## Change in volume per atom and distance to the site's neighbours for a set of silver-doped crystals

The table below lists the change in volume per atom and distance to the site's neighbours of 16 silver-doped crystals. I calculate all values with MACE-MPA-0+D3(BJ) in MACE.

```json
[
  {"crystal": "GeO2", "crystal structure": "C2", "defect": "Ag-doped, cell of 24 atoms", "change in volume (%)": -3.46, "mean distance to neighbours (Å)": 1.9926},
  {"crystal": "As2Te3", "crystal structure": "R-3m", "defect": "Ag-doped, cell of 35 atoms", "change in volume (%)": -1.97, "mean distance to neighbours (Å)": 2.7863},
  {"crystal": "SnS2", "crystal structure": "P6_3mc", "defect": "Ag-doped, cell of 24 atoms", "change in volume (%)": -1.93, "mean distance to neighbours (Å)": 2.5310},
  {"crystal": "Hg2TeSe", "crystal structure": "R3m", "defect": "Ag-doped, cell of 28 atoms", "change in volume (%)": -1.30, "mean distance to neighbours (Å)": 2.6869},
  {"crystal": "CdSiN2", "crystal structure": "R3m", "defect": "Ag-doped, cell of 28 atoms", "change in volume (%)": -1.26, "mean distance to neighbours (Å)": 2.1938},
  {"crystal": "MgTe", "crystal structure": "I4/mmm", "defect": "Ag-doped, +1.5% biaxial strain in the (001) plane, cell of 32 atoms", "change in volume (%)": -0.08, "mean distance to neighbours (Å)": 2.9942},
  {"crystal": "Be3CdO4", "crystal structure": "Pm", "defect": "Ag-doped, cell of 32 atoms", "change in volume (%)": 0.01, "mean distance to neighbours (Å)": 2.2639},
  {"crystal": "CdHgBr4", "crystal structure": "P-4m2", "defect": "Ag-doped, +2% biaxial strain in the (001) plane, cell of 24 atoms", "change in volume (%)": 0.18, "mean distance to neighbours (Å)": 2.6674},
  {"crystal": "ZrPtGe", "crystal structure": "half-Heusler", "defect": "Ag-doped, cell of 24 atoms", "change in volume (%)": 0.37, "mean distance to neighbours (Å)": 2.6802},
  {"crystal": "Cd2SeSO8", "crystal structure": "Pm", "defect": "Ag-doped, cell of 24 atoms", "change in volume (%)": 0.75, "mean distance to neighbours (Å)": 2.3425},
  {"crystal": "NaFeO2", "crystal structure": "C2/m", "defect": "Ag-doped, cell of 32 atoms", "change in volume (%)": 0.94, "mean distance to neighbours (Å)": 2.4517},
  {"crystal": "BaYCuS3", "crystal structure": "Cmcm", "defect": "Ag-doped, cell of 36 atoms", "change in volume (%)": 0.95, "mean distance to neighbours (Å)": 2.5225},
  {"crystal": "ZnGeN2", "crystal structure": "R3m", "defect": "Ag-doped, cell of 28 atoms", "change in volume (%)": 1.14, "mean distance to neighbours (Å)": 2.1705},
  {"crystal": "ZnTe", "crystal structure": "zinc blende", "defect": "Ag-doped, cell of 32 atoms", "change in volume (%)": 1.33, "mean distance to neighbours (Å)": 2.7430},
  {"crystal": "GaSe", "crystal structure": "P-6m2", "defect": "Ag-doped, cell of 32 atoms", "change in volume (%)": 1.62, "mean distance to neighbours (Å)": 2.5463},
  {"crystal": "Mg3Zn2O5", "crystal structure": "R-3m", "defect": "Ag-doped, cell of 40 atoms", "change in volume (%)": 1.79, "mean distance to neighbours (Å)": 2.2867}
]
```

Ag-doped Mg3Zn2O5 has the largest change in volume per atom in the table, 1.79 %, and Ag-doped GeO2 the smallest, -3.46 %. Between the change in volume per atom and the distance to the site's neighbours, this table shows no clear relation.